revPBE calculations with Quantum ESPRESSO were performed for 8 crystals of space group C2/m, and the resulting band gaps are given in the table. Structural relaxation was performed separately, using r2SCAN, before the properties were computed. Mean atomic masses were obtained from the formulae rather than from the calculations.

| crystal | band gap (eV) | mean atomic mass (u) |
|---|---|---|
| Ca2Mn3O8 | 1.03 | 28.7 |
| Pb6SeS5 | 0.49 | 123.5 |
| TiTaSi4 | 0.00 | 56.9 |
| Mg2Mn3O8 | 0.91 | 26.3 |
| HfNb3N4 | 0.00 | 64.2 |
| Na2CO3 | 4.54 | 17.7 |
| Hf6Al2CN | 0.00 | 115.1 |
| HfTaSi4 | 0.00 | 78.6 |

The 3 crystals that contain oxygen show a mean band gap of 2.16 eV, compared with 0.10 eV for the remaining ones. As a general tendency, crystals whose mean atomic mass is higher have a smaller band gap. One counterexample is found in Pb6SeS5, whose mean atomic mass is higher than that of TiTaSi4 (123.5 u against 56.9 u) while its band gap is larger (0.49 eV against 0.00 eV). It is known that revPBE tends to give band gaps below the measured values.